For 8 crystals of space group P-43m, the density and lattice thermal conductivity at 300 K were calculated with PET-MAD-S 1.6. The calculations were run in UPET, and the results are collected in the table below.

| crystal | density (g/cm³) | lattice thermal conductivity at 300 K (W/(m K)) |
|---|---|---|
| B4Sb3P | 5.631 | 150.1 |
| B4As3N | 5.101 | 72.5 |
| AlGa3Sb4 | 5.161 | 40.3 |
| Ga4SbP3 | 4.608 | 34.8 |
| Ga4As3P | 5.007 | 31.1 |
| Al3InAs4 | 4.252 | 28.2 |
| Zn4TeS3 | 4.644 | 14.8 |
| MgCd3Se4 | 4.998 | 5.9 |

In general, the lattice thermal conductivity at 300 K rises with the density, though not in every case. The tendency does not hold for MgCd3Se4 and Ga4SbP3. Of the two, MgCd3Se4 has the higher density, at 4.998 g/cm³ compared with 4.608 g/cm³. Its lattice thermal conductivity at 300 K, however, is lower: 5.9 W/(m K) compared with 34.8 W/(m K). The density ranges from 4.252 g/cm³ for Al3InAs4 to 5.631 g/cm³ for B4Sb3P.